Below are formation energy, density and mean nearest-neighbour distance of 12 crystals of space group R3m. None of the values is measured. They were computed in VASP 6.6.1 with r2SCAN. Mean atomic mass comes from the chemical formula, not from the calculations.

| crystal | mean atomic mass (u) | formation energy (eV/atom) | density (g/cm³) | mean nearest-neighbour distance (Å) |
|---|---|---|---|---|
| Si2Sn2Pb | 100.16 | 0.256 | 5.5 | 2.634 |
| HfTaVC2 | 86.88 | −0.698 | 11.5 | 2.160 |
| Zn3CdTeSe3 | 84.13 | −0.728 | 5.5 | 2.519 |
| Ni3Cu3Sn2 | 75.52 | −0.018 | 9.5 | 2.556 |
| AlCdAsSe | 73.32 | −0.678 | 4.8 | 2.482 |
| ZnSnAsP | 72.50 | −0.229 | 5.0 | 2.462 |
| Ga5SbAs2P2 | 68.22 | −0.387 | 4.9 | 2.419 |
| Ti3Cu7Mo3 | 67.41 | 0.067 | 8.3 | 2.509 |
| AlGa4P3N2 | 42.68 | −0.445 | 4.3 | 2.129 |
| Co2NiRuSi8 | 41.86 | −0.379 | 5.3 | 2.295 |
| NaAsNF | 32.73 | −1.016 | 4.2 | 2.082 |
| GaB4N5 | 18.30 | −0.924 | 4.4 | 1.569 |

The trend is positive. A larger mean nearest-neighbour distance usually comes with a higher mean atomic mass. Not every pair fits. For Ti3Cu7Mo3, the mean nearest-neighbour distance is 2.509 Å, larger than the 2.160 Å of HfTaVC2. Its mean atomic mass of 67.41 u is lower than the 86.88 u of HfTaVC2. HfTaVC2 and AlGa4P3N2 have nearly the same mean nearest-neighbour distance: 2.160 Å and 2.129 Å. Their mean atomic masses differ clearly: 86.88 u and 42.68 u.

These calculations do not show whether all of these crystals can be made. Some exist only on paper.